For 11 crystals of space group P-3m1, VASP 6.6.1 calculations at the PBEsol level give the elastic constant C11, elastic constant C13 and mean nearest-neighbour distance shown below. Some of these crystals exist only on paper, and calculations like these do not show which can be made.

```
crystal     C11 (GPa)  C13 (GPa)  mean nearest-neighbour distance (Å)
BaCd2P2           113       33.4                               2.7557
NiPdBi2           142       89.2                               2.7131
ZnCoTe2           135       68.6                               2.6181
Al3Pt2            265      107.0                               2.5120
NaIrS2            179       40.6                               2.5111
Cu2Pt3            252      141.0                               2.4812
Pd3Si2            238      143.3                               2.4716
AlInCu2S4          92       54.6                               2.2134
Ti3C2N            550      140.8                               2.1215
Sr3HfTi2O9        322      113.8                               2.1161
LuScAl2O6         304      152.2                               1.9179
```

- The largest mean nearest-neighbour distance belongs to BaCd2P2 (2.7557 Å), the smallest to LuScAl2O6 (1.9179 Å).
- By and large, the crystals with the higher elastic constant C13 are those with the smaller mean nearest-neighbour distance.
- Compare NiPdBi2 with NaIrS2. With 89.2 GPa, NiPdBi2 has the higher elastic constant C13 (against 40.6 GPa), yet its mean nearest-neighbour distance of 2.7131 Å is larger than the 2.5111 Å of NaIrS2.